### Nitrogen-doped crystals that contain sulfur compared by change in volume per atom and distance to the site's neighbours

The change in volume per atom and distance to the site's neighbours of 11 nitrogen-doped crystals that contain sulfur were calculated with UPET at the PET-OMat-S level and are collected in the table.

| crystal | crystal structure | defect | change in volume (%) | mean distance to neighbours (Å) |
|---|---|---|---|---|
| CuAsS | Pnma | N-doped, cell of 24 atoms | −3.76 | 1.9321 |
| ZnHgSeS | P3m1 | N-doped, cell of 36 atoms | −3.45 | 2.0595 |
| ZnGaPS | R3m | N-doped, cell of 28 atoms | −3.28 | 1.9918 |
| MgCdSeS | Pmm2 | N-doped, cell of 32 atoms | −2.74 | 2.1149 |
| ZnS | P6_3mc | N-doped, cell of 32 atoms | −2.65 | 1.9849 |
| CoSbS | P2_13 | N-doped, cell of 24 atoms | −2.56 | 2.2162 |
| RuS2 | Pa-3 | N-doped, cell of 24 atoms | −2.39 | 2.1936 |
| TiSn3S8 | R-3m | N-doped, cell of 24 atoms | −2.20 | 2.0757 |
| Cd2SO | Cmmm | N-doped, +0.5% biaxial strain in the (110) plane, cell of 32 atoms | −1.76 | 2.3629 |
| Al2CS | R3m | N-doped, −2% biaxial strain in the (0001) plane, cell of 28 atoms | −0.56 | 1.9711 |
| VS2O8 | R3 | N-doped, cell of 33 atoms | 0.33 | 1.6065 |

We see no obvious link between change in volume per atom and distance to the site's neighbours in this set.